## Distance to the site's neighbours, substitution energy and change in volume per atom across arsenic-doped crystals

For 9 arsenic-doped crystals, we calculated the distance to the site's neighbours, substitution energy and change in volume per atom with PBEsol in the unnamed plane-wave code, and the results are gathered in the table below.

```
crystal	crystal structure	defect	mean distance to neighbours (Å)	substitution energy (eV)	change in volume (%)
IrO2	P4_2/mnm	As-doped, cell of 24 atoms	2.1969	4.07	5.544
Ta2W2Si7Ge	Cm	As-doped, cell of 48 atoms	2.6759	-0.18	-0.010
Cr3Si	Pm-3n	As-doped, cell of 32 atoms	2.5194	0.94	0.458
Mg3BN3	P6_3/mmc	As-doped, cell of 56 atoms	2.3819	3.09	3.849
Mg2CdSe3	Cc	As-doped, cell of 36 atoms	2.6010	2.79	0.233
ZnHgS2	P3m1	As-doped, cell of 36 atoms	2.4825	1.61	0.536
GaN	wurtzite	As-doped, cell of 36 atoms	2.1373	3.97	1.563
Cd7HgTe2Se6	Amm2	As-doped, cell of 32 atoms	2.5695	1.91	-0.238
Mg2GaCuSe4	I-42m	As-doped, cell of 40 atoms	2.4649	2.02	0.218
```

There is a general tendency for the distance to the site's neighbours to be smaller in crystals whose change in volume per atom is larger. Compare As-doped Cr3Si with As-doped Mg2GaCuSe4. Although the change in volume per atom of As-doped Cr3Si (0.458 %) is larger than that of As-doped Mg2GaCuSe4 (0.218 %), the distance to the site's neighbours of As-doped Cr3Si (2.5194 Å) is larger than that of As-doped Mg2GaCuSe4 (2.4649 Å).